Data brief: density of states near the Fermi level and change in volume per atom of point defects in crystals that contain antimony

Calculated values of density of states near the Fermi level and change in volume per atom are given for 13 point defects in crystals that contain antimony. The calculations used rev-vdW-DF2 in VASP.

```
crystal     crystal structure                                                              defect  DOS within 0.4 eV of the Fermi level (states/eV per atom)  change in volume (%)
ScGeSbTe4                 R3m                                          As-doped, cell of 28 atoms                                                       0.13                -2.159
GaBSbN                    R3m                                          Si-doped, cell of 28 atoms                                                       0.17                 4.060
Ca3Au3Sb2P                P-6                                                               25% S                                                       0.19                -0.961
BSbN2                    P3m1                                                            6.25% Se                                                       0.20                 5.342
AlAgSb2Te5               P3m1                                          Ge-doped, cell of 36 atoms                                                       0.28                 0.483
GaGe2SbTe5               P3m1                                                               5% As                                                       0.34                -0.777
GaIn3Bi3Sb               Pmm2                                                            16.7% Sn                                                       0.35                 0.707
InGe2SbTe5               P3m1                                                              20% Bi                                                       0.42                -0.157
PtGeSb2Te5               P3m1                                                            12.5% Sn                                                       0.50                 0.464
AuGe2SbTe5               P3m1                                          Pb-doped, cell of 36 atoms                                                       0.51                 0.590
VSbSe4                  P-6m2  Ti-doped, +2% biaxial strain in the (0001) plane, cell of 24 atoms                                                       0.56                -0.475
Ni2SbTe2             P6_3/mmc                                                            8.33% Mn                                                       0.56                 1.036
NbSbI                   P-6m2                                                            12.5% Te                                                       0.60                 0.168
```

The highest density of states near the Fermi level belongs to NbSbI with 12.5% Te and the lowest density of states near the Fermi level to As-doped ScGeSbTe4. In this table the change in volume per atom and the density of states near the Fermi level show no clear relation.